Band gap, effective hole mass and effective electron mass for a set of crystals that contain indium

Calculated with LDA in GPAW 26.7.0, the band gap, effective hole mass and effective electron mass of 11 crystals that contain indium are summarized in the following table. All calculations were performed on structures relaxed beforehand with PBE+D3(BJ). The mean atomic mass is not a calculated quantity but follows directly from the chemical formula.

```
crystal      structure  band gap (eV)  hole mass (mₑ)  electron mass (mₑ)  mean atomic mass (u)
Ga3InSe4            Pm           0.34             0.1                0.07                 79.98
Ga3InSe4            Cm           0.36             0.1                0.07                 79.98
In2SeS           P-3m1           0.37             0.1                0.08                 85.17
AlGa2InSe4        P3m1           0.67             0.2                0.10                 74.64
Ga5InTe6            Cm           0.59             0.2                0.12                102.42
GaInS2            P3m1           0.71             0.2                0.14                 62.17
GaInS2             R3m           0.72             0.3                0.14                 62.17
AlGa4In3S8        P3m1           0.99             0.3                0.17                 56.68
AlGa2In3Se6         Cm           0.82             0.3                0.19                 82.06
In2SbI          P6_3mc           0.41             0.3                0.38                119.58
Al2Ga5InS8        P3m1           1.14             0.5                0.61                 48.37
```

The 5 crystals that contain selenium have a mean effective electron mass of 0.10 mₑ, compared with 0.26 mₑ for the rest. Across the table, effective hole mass and effective electron mass broadly rise together.